### Band gaps of crystals of three elements

The table below lists the band gaps of 14 crystals of three elements, calculated with GLLB-SC in GPAW. The crystal structures had previously been relaxed with PBEsol. The mean atomic mass is not a calculated quantity but follows directly from the chemical formula.

<table>
<tr><th>crystal</th><th>band gap (eV)</th><th>mean atomic mass (u)</th></tr>
<tr><td>Ge3Te2S (Cm)</td><td>0.8</td><td>84.19</td></tr>
<tr><td>YCuTe2 (P3m1)</td><td>1.2</td><td>101.91</td></tr>
<tr><td>Al3InSb4 (P-43m)</td><td>1.5</td><td>85.35</td></tr>
<tr><td>Ba4Sb2O (I4/mmm)</td><td>1.7</td><td>115.55</td></tr>
<tr><td>Zn3CdS4 (P3m1)</td><td>3.0</td><td>54.60</td></tr>
<tr><td>BaAg2O2 (I4_1/amd)</td><td>3.3</td><td>77.01</td></tr>
<tr><td>GeSnO4 (Pnc2)</td><td>3.4</td><td>42.56</td></tr>
<tr><td>KYSe2 (R-3m)</td><td>3.7</td><td>71.49</td></tr>
<tr><td>HfGeO3 (cubic perovskite)</td><td>3.7</td><td>59.82</td></tr>
<tr><td>AsP2N5 (Cm)</td><td>4.3</td><td>25.86</td></tr>
<tr><td>AlSbO4 (P-42_1m)</td><td>4.7</td><td>35.46</td></tr>
<tr><td>SnSiO4 (I4_1/amd)</td><td>4.8</td><td>35.13</td></tr>
<tr><td>Hf3SnO8 (P-4m2)</td><td>4.9</td><td>65.18</td></tr>
<tr><td>YCuO2 (R-3m)</td><td>4.9</td><td>46.11</td></tr>
</table>

- Separating the 8 crystals that contain oxygen from the others gives mean values of the band gap of 3.9 eV and 2.4 eV, respectively.
- Crystals with a higher mean atomic mass tend to have a smaller band gap.
- One departure from the trend involves Hf3SnO8 and GeSnO4: Hf3SnO8 has the higher mean atomic mass of the two (65.18 u versus 42.56 u) but the larger band gap (4.9 eV versus 3.4 eV).
- Another departure concerns YCuO2, whose mean atomic mass of 46.11 u exceeds the 25.86 u of AsP2N5, while its band gap of 4.9 eV is larger than the 4.3 eV obtained for AsP2N5.